# A data brief on crystals of space group C2: band gap, density and mean nearest-neighbour distance

The band gap, density and mean nearest-neighbour distance shown for the following 13 crystals of space group C2 were obtained by calculation, with PBEsol as the method and VASP as the code.

\begin{tabular}{lrrr}
\hline
crystal & band gap (eV) & density (g/cm³) & mean nearest-neighbour distance (Å) \\
\hline
HfNbN2 & 0.000 & 11.4 & 2.179 \\
In5As3N2 & 0.000 & 6.2 & 2.315 \\
In2AgAuSn6 & 0.000 & 8.4 & 2.847 \\
TiO2 & 3.590 & 1.8 & 1.811 \\
Zn6Te5S & 1.136 & 5.6 & 2.501 \\
TiNbSi2Ge2 & 0.000 & 6.4 & 2.576 \\
HfSi2GeO8 & 4.539 & 3.5 & 1.662 \\
HfMoO5 & 1.928 & 6.9 & 1.875 \\
Hf6Ta2Si2GeC & 0.000 & 13.0 & 2.603 \\
Al3Ga2As5 & 1.313 & 4.3 & 2.455 \\
Ti4GeSnO12 & 3.542 & 3.0 & 1.796 \\
Ag5Sn & 0.000 & 10.4 & 2.895 \\
TaNb3Ga4O16 & 3.145 & 6.5 & 1.923 \\
\hline
\end{tabular}

Taking only the 5 crystals that contain oxygen, the band gap averages 3.349 eV. The remaining crystals average 0.306 eV. On the whole, the band gap and the mean nearest-neighbour distance move in opposite directions: a larger band gap mostly goes with a smaller mean nearest-neighbour distance. For Zn6Te5S and HfNbN2, the relation is reversed. The band gap of Zn6Te5S is larger (1.136 eV against 0.000 eV), but its mean nearest-neighbour distance is larger (2.501 Å against 2.179 Å). The band gaps here come from PBEsol, which usually underestimates them compared with measurement.